Table of formation energy and mean nearest-neighbour distance for crystals of space group C2

The table lists the formation energy and mean nearest-neighbour distance of 8 crystals of space group C2, all calculated with SevenNet-0 in SevenNet.

| crystal | formation energy (eV/atom) | mean nearest-neighbour distance (Å) |
|---|---|---|
| W2MoSiGe5 | -0.12 | 2.6220 |
| Ti2Si3Ge | -0.55 | 2.5791 |
| Ti2SnO6 | -2.49 | 1.8369 |
| Ti2GeO6 | -2.59 | 1.7849 |
| Zr2Si3Ge | -0.58 | 2.6492 |
| Al2Ga3InSb6 | 0.05 | 2.8663 |
| Ti2SiO6 | -2.98 | 1.7178 |
| Si3GeO8 | -2.54 | 1.6379 |

Al2Ga3InSb6 has the highest formation energy in the table, 0.05 eV/atom, and Ti2SiO6 has the lowest, at -2.98 eV/atom. Crystals with a higher formation energy mostly have a larger mean nearest-neighbour distance as well. Compare W2MoSiGe5 with Zr2Si3Ge: a higher formation energy for W2MoSiGe5 (-0.12 eV/atom against -0.58 eV/atom) comes with a smaller mean nearest-neighbour distance (2.6220 Å against 2.6492 Å).